**Table of minimum direct gaps for crystals of space group R-3m**

This table gives the minimum direct gaps for 9 crystals of space group R-3m. The values come from calculations with LDA, done in VASP. The structures used here come from an earlier relaxation with PBE. The mean atomic mass depends only on the formula, not on the calculations.

```
crystal  minimum direct gap (eV)  mean atomic mass (u)
Pb2SeS                      0.29                 131.4
ZrRuN2                      0.62                  55.1
CsTe2O6                     0.35                  53.8
GaInN2                      0.36                  53.1
SrCaO2                      3.45                  39.9
Sc3InN4                     1.54                  38.2
NaYO2                       4.11                  36.0
CsS2O6                      0.81                  32.6
SiC                         1.80                  20.0
```

As a tendency, the minimum direct gap is smaller in crystals whose mean atomic mass is higher. This does not hold for every pair. SrCaO2 does not fit the pattern when set beside CsS2O6. Its mean atomic mass is higher (39.9 u against 32.6 u). Its minimum direct gap is larger (3.45 eV against 0.81 eV).

The 4 crystals that contain oxygen have a mean minimum direct gap of 2.18 eV. For the others, the mean is 0.92 eV. Of all crystals in the table, NaYO2 has the largest minimum direct gap, at 4.11 eV. The smallest minimum direct gap belongs to Pb2SeS, at 0.29 eV.